Crystals of space group R3: band gap, formation energy and lattice parameter a

Calculations with PBE+D3(BJ) in GPAW gave the band gap, formation energy and lattice parameter a listed here. The table holds 13 crystals of space group R3. Mean atomic mass comes from the formula alone. No calculation is needed.

| crystal | band gap (eV) | formation energy (eV/atom) | a (Å) | mean atomic mass (u) |
|---|---|---|---|---|
| YSbI6 | 2.55 | -1.2344 | 7.438 | 121.51 |
| Hf3TeS5 | 0.59 | -1.5421 | 6.326 | 91.49 |
| HfCdCl6 | 3.65 | -1.6778 | 6.487 | 62.95 |
| LuScCl6 | 3.86 | -2.3223 | 6.491 | 54.08 |
| HfTaVSe6 | 0.00 | -0.9146 | 6.101 | 98.25 |
| YScCl6 | 3.92 | -2.3626 | 6.574 | 43.32 |
| Pt3Se5S | 0.00 | -0.3813 | 6.476 | 112.46 |
| SnPbI6 | 0.63 | -0.7684 | 7.561 | 135.91 |
| Pt3SeS5 | 0.00 | -0.4427 | 6.258 | 91.61 |
| Sn3Se4S2 | 0.61 | -0.4285 | 6.541 | 81.79 |
| TaVH2S6 | 0.00 | -0.4913 | 5.657 | 42.63 |
| Sn3Se5S | 0.48 | -0.4027 | 6.591 | 87.01 |
| AsPI6 | 1.86 | -0.4608 | 7.012 | 108.41 |

Crystals with a larger band gap mostly have a lower formation energy. Compare Sn3Se4S2 with HfTaVSe6. Sn3Se4S2 has the larger band gap: 0.61 eV against 0.00 eV. Its formation energy is higher, though: -0.4285 eV/atom against -0.9146 eV/atom. The mean band gap is 3.81 eV for the 3 crystals that contain chlorine, and 0.67 eV for the others. Measured band gaps are usually larger than those from PBE+D3(BJ).